### Table of density, bulk modulus and mean nearest-neighbour distance for crystals of space group Fm-3m

The data cover 10 crystals of space group Fm-3m. Their density, bulk modulus and mean nearest-neighbour distance were computed in UPET at the PET-OMAD-S level.

\begin{tabular}{lrrr}
\hline
crystal & density (g/cm³) & bulk modulus (GPa) & mean nearest-neighbour distance (Å) \\
\hline
Ba2ZnWO6 & 7.76 & 135.13 & 2.14 \\
LiAg7 & 9.68 & 100.95 & 2.85 \\
V3Mo & 7.67 & 186.34 & 2.60 \\
Na6CdBr8 & 3.55 & 16.96 & 2.88 \\
TaNb3 & 10.85 & 153.50 & 2.84 \\
Nb3Mo & 9.22 & 171.66 & 2.80 \\
K2MgZnF6 & 3.59 & 74.35 & 2.17 \\
Li3Ag & 3.29 & 26.35 & 2.76 \\
Cu6AuPd & 11.39 & 164.46 & 2.60 \\
Li3Ge & 2.64 & 33.51 & 2.67 \\
\hline
\end{tabular}

As a rule, a higher bulk modulus comes with a higher density. The trend is clear but not strict. V3Mo and LiAg7 go against this tendency. V3Mo has the higher bulk modulus of the two (186.34 GPa against 100.95 GPa). Yet its density is lower (7.67 g/cm³ against 9.68 g/cm³). Nb3Mo is a further exception. Its bulk modulus is higher than that of TaNb3, at 171.66 GPa against 153.50 GPa. Its density is nevertheless lower, at 9.22 g/cm³ against 10.85 g/cm³. The mean bulk modulus is 53.60 GPa for the 3 crystals that contain lithium. It is 128.91 GPa for the remaining crystals.